Computed mean nearest-neighbour distance and maximum atomic spin moment of single layers

Calculations with PBE in GPAW 26.7.0 give the mean nearest-neighbour distance and maximum atomic spin moment of 14 single layers. The table collects the results.

```
crystal,mean nearest-neighbour distance (Å),max. spin moment of an atom (μB)
CuCl2,2.2773,0.06
ReW2Se3S3,2.4448,0.48
PtMoTe4,2.6898,0.56
FeAsTe3,2.5590,0.68
VIBrO,2.1517,1.04
FeNiS2,2.2074,1.07
CrRu2O6,1.9390,1.92
Co2I3Cl,2.6330,2.34
CoNiBr4,2.5633,2.41
NbCrSe4,2.5274,2.42
Fe2AsI,2.5127,2.49
Cr2I2Br3Cl,2.5194,2.79
VCrBr6,2.5257,2.80
MnCl2,2.5540,4.36
```

The table gives no sign of a clear link between the maximum atomic spin moment and the mean nearest-neighbour distance. Among these crystals, the mean nearest-neighbour distance of PtMoTe4 is largest, namely 2.6898 Å. That of CrRu2O6 is smallest, namely 1.9390 Å.